## Crystals that contain nitrogen: Young's modulus, formation energy and transverse speed of sound

For this exercise I calculated the Young's modulus, formation energy and transverse speed of sound of 11 crystals that contain nitrogen with MACE-MPA-0, running MACE, and collected the results in the table below.

\begin{tabular}{lrrrr}
\hline
crystal & structure & Young's modulus (GPa) & formation energy (eV/atom) & transverse speed of sound (km/s) \\
\hline
ZrSi3GeSnN8 & Pm & 112.4 & -0.601 & 3.09 \\
ThN & rock salt & 212.1 & -1.628 & 2.65 \\
B2PN & P3m1 & 236.3 & -0.285 & 5.48 \\
VBeN2 & P6\_3/mmc & 245.3 & -0.725 & 4.37 \\
Hf3W2N5 & R-3m & 256.5 & -1.076 & 2.56 \\
HfTiNbN3 & I4mm & 289.8 & -1.516 & 3.46 \\
Y2ScN3 & P-3m1 & 318.1 & -1.771 & 4.99 \\
Zr2HfN3 & P2/m & 328.7 & -1.771 & 3.71 \\
Zr2Hf3TiN6 & Cm & 343.8 & -1.778 & 3.63 \\
Zr2Hf4CN5 & Cm & 381.4 & -1.697 & 3.65 \\
ScN & rock salt & 381.8 & -1.964 & 6.20 \\
\hline
\end{tabular}

The formation energy ranges from −1.964 eV/atom for ScN up to −0.285 eV/atom for B2PN. Crystals with a higher formation energy mostly have a lower Young's modulus. Among the exceptions I count VBeN2 and ThN. Here the crystal with the higher formation energy, VBeN2 (−0.725 eV/atom against −1.628 eV/atom), has the higher Young's modulus (245.3 GPa against 212.1 GPa).